For 20 films that contain oxygen, the table reports ionisation energy, band gap and mean nearest-neighbour distance as obtained from calculations with r2SCAN. These calculations were carried out in the unnamed plane-wave code.

| crystal | crystal structure | film | ionisation energy (eV) | band gap (eV) | mean nearest-neighbour distance (Å) |
|---|---|---|---|---|---|
| Ca4P2O(100) | I4/mmm | 11.3 Å | 2.957 | 0.433 | 2.5094 |
| La2O3(11-20) | P-3m1 | 7.8 Å | 4.100 | 3.172 | 2.3060 |
| GaCuO2(11-20) | R-3m | 7.4 Å | 4.681 | 0.912 | 1.8591 |
| InCuO2(11-20) | P3m1 | 3.5 Å | 5.057 | 1.041 | 1.9409 |
| MgVO3(010) | Cmcm | 5.1 Å | 5.087 | 1.843 | 1.8146 |
| Sr2HfSiO6(110) | Fm-3m | 8.2 Å | 5.325 | 1.624 | 1.9533 |
| Ba2CuP2O8(001) | C2/m | 6.6 Å | 5.443 | 1.421 | 1.7328 |
| Ti3Pb2O8(110) | C2/m | 16.0 Å | 5.445 | 2.367 | 1.9577 |
| Mg2ZnCdO4(11-20) | P3m1 | 6.6 Å | 5.864 | 2.190 | 1.9391 |
| ScAlMgO4(11-20) | R3m | 8.2 Å | 5.878 | 4.296 | 1.8939 |
| MgGeO3(10-11) | R-3 | 16.4 Å | 6.177 | 3.239 | 1.8694 |
| ZrO2(100) | P4_2/nmc | 3.6 Å | 6.434 | 4.076 | 1.9878 |
| MgSc2GeO6(010) | P2_1/c | 5.3 Å | 6.576 | 3.927 | 1.8863 |
| TiZnO3(0001) | R-3 | 13.8 Å | 6.587 | 3.539 | 1.8914 |
| HfO2(110) | P2_1/c | 3.6 Å | 6.804 | 4.541 | 1.9793 |
| TiWO5(100) | Pmn2_1 | 3.8 Å | 7.205 | 3.080 | 1.7712 |
| TaAlO4(010) | Pbcn | 11.3 Å | 7.372 | 3.893 | 1.8330 |
| SrMoO4(001) | I4_1/a | 9.1 Å | 7.440 | 4.143 | 1.8999 |
| GeSnO4(001) | P2_1/c | 10.3 Å | 7.556 | 1.691 | 1.8678 |
| Al3GaO6(11-20) | R-3 | 4.9 Å | 7.656 | 4.106 | 1.7751 |

Where the ionisation energy is higher, the band gap is usually larger as well. The trend does not hold for GeSnO4(001) relative to ScAlMgO4(11-20). The ionisation energy is higher for GeSnO4(001) (7.556 eV) than for ScAlMgO4(11-20) (5.878 eV). The band gap of GeSnO4(001) (1.691 eV) is nonetheless smaller than that of ScAlMgO4(11-20) (4.296 eV). At 7.656 eV, the ionisation energy of Al3GaO6(11-20) is the highest in the set. At 2.957 eV, that of Ca4P2O(100) is the lowest. With 7.440 eV and 7.556 eV, the ionisation energies of SrMoO4(001) and GeSnO4(001) are close. Their band gaps of 4.143 eV and 1.691 eV are not.